We calculated the distance to the site's neighbours and density of states near the Fermi level of 11 point defects in crystals that contain titanium with PBEsol in VASP, and the table summarizes the results.

```
crystal    crystal structure                      defect  mean distance to neighbours (Å)  DOS within 0.4 eV of the Fermi level (states/eV per atom)
Hf2Ti2CN3             P4/mmm   O-doped, cell of 32 atoms                             2.30                                                      0.365
TiSnSe4                    –               25% In, sheet                             2.74                                                      0.339
Ti2WMoSi4               Pmm2  Hf-doped, cell of 32 atoms                             2.81                                                      0.452
Ti4V3MoN4               Pmm2                       25% S                             2.18                                                      0.806
Hf2TiVN4                Cmmm                    12.5% Zr                             2.20                                                      0.453
Hf2TiC3                 P2/m                      25% Sc                             2.32                                                      0.220
TiTa2NbC4               Cmmm                     6.25% B                             2.23                                                      0.315
TiTaWN3                 P3m1   C-doped, cell of 24 atoms                             2.20                                                      0.313
Ti7C2N5                 C2/m                       10% P                             2.30                                                      0.375
Hf3TiN4                Pm-3m  Nb-doped, cell of 32 atoms                             2.28                                                      0.358
HfTi2N3                P-3m1                    8.33% Se                             2.44                                                      0.409
```

In this table there is no clear relation between the density of states near the Fermi level and the distance to the site's neighbours. Compare Hf-doped Ti2WMoSi4 and Hf2TiVN4 with 12.5% Zr. Their densities of states near the Fermi level are almost equal, 0.452 states/eV per atom and 0.453 states/eV per atom, while the distance to the site's neighbours is 2.81 Å for Hf-doped Ti2WMoSi4 and 2.20 Å for Hf2TiVN4 with 12.5% Zr.